# A survey of crystals of space group P6_3/mmc by calculated formation energy and mean nearest-neighbour distance

Calculations with MS2 in VASP supply the formation energy and mean nearest-neighbour distance of the 14 crystals of space group P6_3/mmc gathered in the following table. The mean atomic mass in the table is not a result of the calculations but follows from the formula.

| crystal | mean atomic mass (u) | formation energy (eV/atom) | mean nearest-neighbour distance (Å) |
|---|---|---|---|
| K3Sb | 60 | −0.4129 | 3.54 |
| ZnPb3 | 172 | 0.1527 | 3.28 |
| ZnSn3 | 105 | 0.0945 | 3.13 |
| Na3Sb | 48 | −0.4494 | 3.08 |
| Ta2AlC | 100 | −0.5317 | 2.34 |
| Ti2AlC | 34 | −0.7366 | 2.30 |
| AlW2C | 102 | 0.0749 | 2.29 |
| V2AlC | 35 | −0.5138 | 2.19 |
| MgWN2 | 59 | −0.9870 | 2.13 |
| MgMoN2 | 37 | −0.9794 | 2.13 |
| Cr2AlC | 36 | −0.0200 | 2.12 |
| MgVN2 | 26 | −1.0571 | 2.07 |
| SnO2 | 50 | −1.3292 | 1.92 |
| SiO2 | 20 | −2.9121 | 1.60 |

Crystals with a larger mean nearest-neighbour distance mostly have a higher formation energy as well. For Ti2AlC, the mean nearest-neighbour distance of 2.30 Å exceeds the 2.12 Å of Cr2AlC, yet its formation energy is lower, −0.7366 eV/atom against −0.0200 eV/atom, contrary to the trend. Between SiO2 and ZnPb3 lies the full spread in formation energy, from −2.9121 eV/atom to 0.1527 eV/atom.